Density and volume per atom for a set of crystals of space group P4/mmm that contain chlorine

Listed are 7 crystals of space group P4/mmm that contain chlorine and their density and volume per atom. The calculations used PBE and were carried out in VASP. Unlike the other columns, the mean atomic mass needs no calculation. The formula fixes it.

\begin{tabular}{lrrr}
\hline
crystal & mean atomic mass (u) & density (g/cm³) & volume per atom (Å³) \\
\hline
SiCl & 31.77 & 2.705 & 19.5 \\
Al5Cl2 & 29.40 & 2.286 & 21.4 \\
YPdCl5 & 53.23 & 3.481 & 25.4 \\
KCl & 37.27 & 2.188 & 28.3 \\
Ba2BCl & 80.23 & 4.121 & 32.3 \\
CaAlBrCl3 & 42.22 & 1.820 & 38.5 \\
SnBr4Cl & 78.96 & 3.084 & 42.5 \\
\hline
\end{tabular}

The volume per atom ranges from 19.5 Å³ for SiCl to 42.5 Å³ for SnBr4Cl. In most pairs of crystals, the one with the higher mean atomic mass also has the larger volume per atom. SiCl and Al5Cl2 go against this. Although SiCl has the higher mean atomic mass of the two (31.77 u and 29.40 u), its volume per atom of 19.5 Å³ is smaller than the 21.4 Å³ of Al5Cl2. With 80.23 u and 78.96 u, Ba2BCl and SnBr4Cl have almost equal mean atomic masses. Their volumes per atom, 32.3 Å³ and 42.5 Å³, are clearly apart.